Overview of volume per atom, formation energy and density for crystals of two elements

I've put the volume per atom, formation energy and density of 10 crystals of two elements into the table below. The figures come from MACE-MPA-0 calculations run in MACE. The mean atomic masses come straight from the chemical formulae rather than from the calculations.

| crystal | structure | mean atomic mass (u) | volume per atom (Å³) | formation energy (eV/atom) | density (g/cm³) |
|---|---|---|---|---|---|
| VAl | WC type | 39.0 | 14.62 | −0.1326 | 4.43 |
| Si5Sn | P2/m | 43.2 | 22.66 | 0.0834 | 3.17 |
| Cr3Ge | Pm-3n | 57.2 | 12.07 | −0.1101 | 7.86 |
| CoNi | CsCl type | 58.8 | 11.12 | 0.1493 | 8.78 |
| ReB2 | P6_3/mmc | 69.3 | 9.26 | −0.4408 | 12.43 |
| Fe2W | P6_3/mmc | 98.5 | 12.20 | −0.0216 | 13.41 |
| PbO | NiAs type | 111.6 | 18.14 | −1.0224 | 10.22 |
| HfTi | C2 | 113.2 | 19.69 | 0.0382 | 9.55 |
| Au4Mo | C2/m | 176.8 | 17.39 | 0.2563 | 16.88 |
| TaW7 | Im-3m | 183.5 | 16.27 | −0.0512 | 18.73 |

The volume per atom is largest for Si5Sn, at 22.66 Å³, and smallest for ReB2, at 9.26 Å³. Comparing volume per atom with mean atomic mass across these crystals, I find no recognisable pattern.